# Point defects in crystals that contain oxygen: distance to the site's neighbours and change in volume per atom

The table lists 13 point defects in crystals that contain oxygen. For each, it gives the distance to the site's neighbours and change in volume per atom. All values were calculated with PBEsol in Quantum ESPRESSO.

\begin{tabular}{lrrrr}
\hline
crystal & crystal structure & defect & mean distance to neighbours (Å) & change in volume (\%) \\
\hline
LaSO & Cmce & 25\% N & 1.6698 & -4.5 \\
Ba2TiPbO6 & P4mm & V-doped, cell of 40 atoms & 1.8352 & 0.9 \\
GeO2 & P4\_2/mnm & N-doped, −2\% biaxial strain in the (001) plane, cell of 24 atoms & 1.9015 & 0.5 \\
BaGe2PbO6 & P4/mmm & 25\% Al & 1.9633 & -0.7 \\
CdO & zinc blende & In-doped, cell of 32 atoms & 2.0755 & 0.0 \\
BaZrO3 & cubic perovskite & 8.33\% N & 2.1239 & 0.8 \\
KLaTa2O6 & Fm-3m & 8.33\% F & 2.1348 & 1.9 \\
TiMnO3 & R-3 & Sb-doped, cell of 40 atoms & 2.1511 & 2.3 \\
CdSnO3 & R32 & Bi-doped, cell of 30 atoms & 2.2397 & 2.0 \\
BaPbO3 & I4/mcm & 8.33\% F & 2.3131 & 2.7 \\
InAgO2 & R-3m & Pb-doped, cell of 28 atoms & 2.3256 & 2.1 \\
MgZn5O6 & R3 & 8.33\% Cl & 2.4422 & 5.8 \\
CdGeO3 & R-3 & 25\% Sb & 2.6147 & 7.6 \\
\hline
\end{tabular}

The change in volume per atom tends to follow the distance to the site's neighbours. Crystals whose distance to the site's neighbours is larger mostly have a change in volume per atom that is larger. Not every pair fits. In-doped CdO has the larger distance to the site's neighbours, 2.0755 Å compared with 1.8352 Å for V-doped Ba2TiPbO6. Its change in volume per atom, 0.0 %, is smaller than the 0.9 % of V-doped Ba2TiPbO6. The top value of the change in volume per atom belongs to CdGeO3 with 25% Sb: 7.6 %. The bottom value belongs to LaSO with 25% N: -4.5 %.